# Crystals of space group Cmmm that contain tungsten: volume per atom and density of states near the Fermi level

I ran LDA calculations in SIESTA for 9 crystals of space group Cmmm that contain tungsten. The table gives their volume per atom and density of states near the Fermi level. Mean atomic mass needs no calculation here. The formula alone gives it. Keep in mind that LDA usually underestimates volumes slightly. That makes the densities slightly too high.

| crystal | volume per atom (Å³) | DOS within 0.2 eV of the Fermi level (states/eV per atom) | mean atomic mass (u) |
|---|---|---|---|
| TiWO4 | 10.507 | 0.56 | 49.28 |
| NbWO4 | 11.117 | 0.46 | 56.79 |
| WSi | 14.041 | 0.55 | 105.96 |
| TiAl2W | 14.937 | 0.52 | 71.42 |
| HfWO4 | 11.555 | 0.69 | 71.05 |
| WMo | 15.325 | 0.55 | 139.90 |
| VW | 14.080 | 0.86 | 117.39 |
| HfW2N | 14.045 | 0.69 | 140.04 |
| NbW | 16.191 | 0.57 | 138.37 |

Crystals with a larger volume per atom mostly have a higher mean atomic mass as well. It is a tendency, not a strict rule. TiAl2W and HfW2N go against this. TiAl2W has the larger volume per atom, 14.937 Å³ against 14.045 Å³. Yet its mean atomic mass is lower, 71.42 u against 140.04 u. The largest volume per atom belongs to NbW, with 16.191 Å³. The smallest belongs to TiWO4, with 10.507 Å³.